### Results for crystals that contain cadmium, effective hole mass and band gap

With PBE in GPAW 26.7.0, the effective hole mass and band gap were calculated for 11 crystals that contain cadmium. The results are listed in the table. For the structures, an earlier relaxation with r2SCAN was used. The mean atomic mass is not a result of the calculations. It follows from the formula.

<table>
<tr><th>crystal</th><th>mean atomic mass (u)</th><th>hole mass (mₑ)</th><th>band gap (eV)</th></tr>
<tr><td>Cd2HF3 (Pn-3m)</td><td>47</td><td>0.829</td><td>2.8</td></tr>
<tr><td>MgBeCd2S4 (P3m1)</td><td>48</td><td>0.524</td><td>1.7</td></tr>
<tr><td>Mg3Zn2CdTe6 (P31m)</td><td>90</td><td>0.281</td><td>1.3</td></tr>
<tr><td>Mg2ZnCd3Te6 (C222)</td><td>101</td><td>0.258</td><td>1.3</td></tr>
<tr><td>Zn2Cd3HgS6 (Cm)</td><td>72</td><td>0.320</td><td>0.9</td></tr>
<tr><td>ZnCd9Hg2S12 (Cm)</td><td>78</td><td>0.291</td><td>0.9</td></tr>
<tr><td>MgZn2CdO4 (Pm)</td><td>41</td><td>0.587</td><td>0.8</td></tr>
<tr><td>CdPb3Se4 (C2/m)</td><td>131</td><td>0.240</td><td>0.7</td></tr>
<tr><td>Zn2Cd3HgTe6 (Cm)</td><td>120</td><td>0.134</td><td>0.4</td></tr>
<tr><td>Zn2Cd3HgSe6 (Cm)</td><td>95</td><td>0.133</td><td>0.4</td></tr>
<tr><td>Cd4TeSe2S (Cm)</td><td>96</td><td>0.173</td><td>0.4</td></tr>
</table>

The effective hole mass and the mean atomic mass tend to move in opposite directions. A larger effective hole mass is mostly found with a lower mean atomic mass. One exception is CdPb3Se4 compared with Zn2Cd3HgSe6: CdPb3Se4 has the larger effective hole mass of the two (0.240 mₑ against 0.133 mₑ), yet its mean atomic mass is higher (131 u against 95 u). Of all entries, the effective hole mass of Cd2HF3 is largest (0.829 mₑ). That of Zn2Cd3HgSe6 is smallest (0.133 mₑ). For Zn2Cd3HgS6 0.320 mₑ, Zn2Cd3HgSe6 0.133 mₑ, Zn2Cd3HgTe6 0.134 mₑ, a single element moves down its group. The effective hole mass does not follow a single direction. Calculations of this kind do not show whether all of these crystals can be made. Some of them exist only on paper.